# Crystals that contain silver: minimum optical phonon frequency, Poisson's ratio and transverse speed of sound

We use VASP with PBEsol to calculate the minimum optical phonon frequency, Poisson's ratio and transverse speed of sound of 8 crystals that contain silver. The table shows the results.

| crystal | min. optical phonon at Γ (cm⁻¹) | Poisson's ratio | transverse speed of sound (km/s) |
|---|---|---|---|
| LiAgGeN2 (P-4m2) | 14.5 | 0.28 | 3.08 |
| TaNbAg2O6 (R-3) | -91.4 | 0.34 | 2.90 |
| CuAgRu (P3m1) | 81.9 | 0.36 | 2.38 |
| LiAgH2 (Pmn2_1) | 60.1 | 0.30 | 2.18 |
| In2AgAsSe2 (I-4m2) | 30.6 | 0.36 | 1.74 |
| AgBiS2 (R-3m) | 69.5 | 0.38 | 1.67 |
| AgAuSn (I4/mmm) | 40.3 | 0.38 | 1.45 |
| Cu3AgBr4 (P-43m) | 27.4 | 0.43 | 1.19 |

The Poisson's ratio and the transverse speed of sound mostly move in opposite directions: a higher Poisson's ratio usually comes with a lower transverse speed of sound. The trend breaks for TaNbAg2O6 and LiAgH2. Although the Poisson's ratio of TaNbAg2O6 is higher (0.34, compared with 0.30 for LiAgH2), the transverse speed of sound of TaNbAg2O6 is higher (2.90 km/s, compared with 2.18 km/s). The highest transverse speed of sound we find is that of LiAgGeN2, 3.08 km/s, and the lowest transverse speed of sound is that of Cu3AgBr4, 1.19 km/s. In this table, a negative frequency stands for an imaginary one. An imaginary frequency shows that the structure is not stable in this form. Some of these crystals exist only on paper, and calculations like these do not reveal whether all of them can be made.